This table collects calculated volume per atom and maximum atomic spin moment for 6 crystals of space group P6_3/mcm that contain carbon, obtained with PBE in VASP. The mean atomic mass was not calculated with the method above. It follows from the chemical formula.

| crystal | volume per atom (Å³) | mean atomic mass (u) | max. spin moment of an atom (μB) |
|---|---|---|---|
| Ta2V3Si3C | 13.53 | 67.89 | 0.00 |
| Cr3Mo2Ge3C | 13.40 | 64.20 | 1.32 |
| Co5Ge3C | 11.43 | 58.29 | 0.29 |
| Cr3Ni2Ge3C | 11.83 | 55.92 | 0.73 |
| V3Fe2Ge3C | 12.30 | 54.94 | 1.79 |
| V2Cr3P3C | 11.13 | 40.31 | 0.00 |

The mean atomic mass and the volume per atom tend to rise together: a higher mean atomic mass usually goes with a larger volume per atom. An exception is Co5Ge3C, whose mean atomic mass of 58.29 u is higher than that of V3Fe2Ge3C (54.94 u), while its volume per atom, 11.43 Å³, is smaller than that of V3Fe2Ge3C, 12.30 Å³. Among these crystals, the volume per atom is largest for Ta2V3Si3C (13.53 Å³) and smallest for V2Cr3P3C (11.13 Å³).